Calculated volume per atom and band gap for crystals that contain oxygen

Calculations with PBEsol in GPAW supplied the volume per atom and band gap for the 15 crystals that contain oxygen listed here.

| crystal | structure | volume per atom (Å³) | band gap (eV) |
|---|---|---|---|
| SiO2 | P4_2/mnm | 7.955 | 5.17 |
| Ge2SbPO | Cm | 21.779 | 0.00 |
| LaYO3 | P-3m1 | 14.605 | 3.87 |
| TaAl2SbO8 | Cm | 11.859 | 2.95 |
| NaO | P-62m | 12.325 | 1.89 |
| ScInCdO4 | R3m | 13.601 | 1.25 |
| CdPbO3 | R32 | 13.858 | 0.00 |
| LaNiO3 | R-3c | 10.968 | 0.00 |
| NaLaHfTiO6 | F-43m | 12.546 | 2.41 |
| SrRu2PbO6 | Fm-3m | 12.037 | 0.00 |
| ZrTi2Pb3O9 | P4mm | 13.107 | 1.59 |
| Sc2O3 | R-3 | 12.145 | 4.12 |
| Ba3Ti2SnO9 | Cmm2 | 13.214 | 2.44 |
| TaFeO4 | P2/c | 10.927 | 0.31 |
| VCoO4 | Cmmm | 9.070 | 0.00 |

The spread in volume per atom is bounded by SiO2, at 7.955 Å³, and Ge2SbPO, at 21.779 Å³. In this table, the band gap and the volume per atom show no clear relation to each other.